Listed below are 12 crystals of two elements with their basal-plane thermal expansion coefficient at 300 K and band gap. All values were computed with r2SCAN using VASP.

```
crystal          basal-plane thermal expansion coefficient at 300 K (×10⁻⁶/K)  band gap (eV)
GaP (wurtzite)                                                            4.9           1.74
TiO2 (I4_1/amd)                                                           3.9           2.49
AlN (wurtzite)                                                            3.0           4.94
Mg2Ge (P4/nmm)                                                           27.7           0.00
GaN (wurtzite)                                                            3.6           2.30
TaPd (P4/mmm)                                                             8.8           0.00
TaPt (P4/mmm)                                                             8.3           0.00
Al2O3 (R-3c)                                                              5.0           7.18
GaSb (R-3m)                                                               8.3           0.25
TaRh (P4/mmm)                                                            10.7           0.00
TiN (P6_3/mmc)                                                            5.0           0.00
GaSb (wurtzite)                                                           6.3           0.39
```

- The basal-plane thermal expansion coefficient at 300 K ranges from 3.0 ×10⁻⁶/K for AlN to 27.7 ×10⁻⁶/K for Mg2Ge.
- Crystals with a larger basal-plane thermal expansion coefficient at 300 K tend to have a smaller band gap.
- A deviation: Al2O3 has basal-plane thermal expansion coefficient at 300 K 5.0 ×10⁻⁶/K and band gap 7.18 eV, while GaN has basal-plane thermal expansion coefficient at 300 K 3.6 ×10⁻⁶/K and band gap 2.30 eV. Although the basal-plane thermal expansion coefficient at 300 K of Al2O3 is larger, its band gap is larger.